The change in volume per atom, distance to the site's neighbours and maximum gap near the Fermi level of point defects in crystals that contain carbon

The change in volume per atom, distance to the site's neighbours and maximum gap near the Fermi level of 6 point defects in crystals that contain carbon are shown below. They were computed with GPAW 26.7.0 at the LDA level.

| crystal | crystal structure | defect | change in volume (%) | mean distance to neighbours (Å) | max. gap near the Fermi level (eV) |
|---|---|---|---|---|---|
| Al4CO4 | Cmc2_1 | 12.5% S | 4.8 | 2.196 | 1.808 |
| TiGeC2 | P6_3mc | In-doped, cell of 32 atoms | 1.9 | 2.165 | 0.659 |
| Si4SnC5 | Cm | B-doped, cell of 30 atoms | 1.3 | 1.933 | 1.026 |
| GeC7 | P-43m | Ca-doped, cell of 64 atoms | 1.1 | 2.015 | 1.109 |
| C | diamond | B-doped, cell of 54 atoms | 0.6 | 1.569 | 3.950 |
| SiC | P6_3mc | 6.25% N | -0.5 | 1.906 | 1.746 |

The change in volume per atom of Al4CO4 with 12.5% S is 4.8 %. This is the largest value in the table. The change in volume per atom of SiC with 6.25% N is the smallest, at -0.5 %. The table shows a tendency. The larger the distance to the site's neighbours, the larger the change in volume per atom, in most cases. Ca-doped GeC7 goes against this tendency when set beside B-doped Si4SnC5. Its distance to the site's neighbours is larger (2.015 Å against 1.933 Å). Its change in volume per atom is smaller (1.1 % against 1.3 %).